Calculations with PW91 in GPAW gave the volume per atom and formation energy of the 17 crystals that contain niobium shown below. The column of mean atomic mass derives from composition alone.

| crystal | structure | volume per atom (Å³) | mean atomic mass (u) | formation energy (eV/atom) |
|---|---|---|---|---|
| NbP4 | P4/mmm | 16.850 | 43 | -0.287 |
| TiNbRu2 | Heusler | 15.297 | 86 | -0.465 |
| TaNbN2 | Imm2 | 10.910 | 75 | -1.160 |
| NbMnRu2 | Heusler | 14.842 | 87 | -0.158 |
| TaNbCo6 | P-6m2 | 12.023 | 78 | -0.223 |
| NbBi | I4_1md | 23.236 | 151 | 0.265 |
| NbW2C3 | P6_3/mmc | 12.440 | 83 | -0.132 |
| NbSiC2 | P3m1 | 12.387 | 36 | 0.003 |
| NbW2C3 | P3m1 | 13.116 | 83 | 0.282 |
| NbN | WC type | 10.866 | 53 | -1.204 |
| NbTe4 | P4/mcc | 30.131 | 121 | -0.326 |
| NbSiC2 | P6_3mc | 12.429 | 36 | 0.085 |
| Hf2TiNbSi8 | Pmm2 | 15.662 | 60 | -0.483 |
| NbC | P6_3/mmc | 13.149 | 52 | -0.510 |
| TiTa2NbSi8 | Pmm2 | 15.043 | 61 | -0.340 |
| K2TaNbO6 | Fm-3m | 12.979 | 45 | -2.649 |
| TaNbP2 | Imm2 | 15.980 | 84 | -1.003 |

The data give no clear trend of formation energy with mean atomic mass. With almost equal mean atomic masses, 83 u for NbW2C3 (P3m1) and 84 u for TaNbP2, the two crystals still differ markedly in formation energy: 0.282 eV/atom against -1.003 eV/atom.